## Crystals that contain aluminium: calculated minimum direct gaps

The minimum direct gaps given below for 10 crystals that contain aluminium come from calculations with HSE06@PBE in GPAW. The crystal structures had been relaxed beforehand with r2SCAN. Unlike the other columns, the mean atomic mass comes straight from the chemical formula and was not calculated.

```
crystal,minimum direct gap (eV),mean atomic mass (u)
AlPO4 (I-4),7.66,20
Al2CO (P-6m2),3.03,20
Al4AsP3 (Pm),2.55,34
SrAl2SnO6 (I-42m),2.49,36
Al2GaBAs4 (Cm),0.93,54
AlIn2P3 (Imm2),2.08,58
BaNb2Al2Pb3O12 (I4mm),2.75,60
AlGa2As3 (Imm2),1.70,65
Al3Ga2InAs6 (P31m),1.50,65
Al2Ga3Sb5 (C2),1.20,87
```

The largest minimum direct gap in the table belongs to AlPO4, at 7.66 eV, while Al2GaBAs4 has the smallest, at 0.93 eV. As a rule, though not in every case, the crystals with a larger minimum direct gap are those with a lower mean atomic mass. A counterexample is AlGa2As3, whose minimum direct gap (1.70 eV) is larger than that of Al2GaBAs4 (0.93 eV) but whose mean atomic mass (65 u) is higher than the value for Al2GaBAs4 (54 u). For the 4 crystals that contain oxygen, the mean minimum direct gap comes to 3.98 eV, and for the rest it comes to 1.66 eV.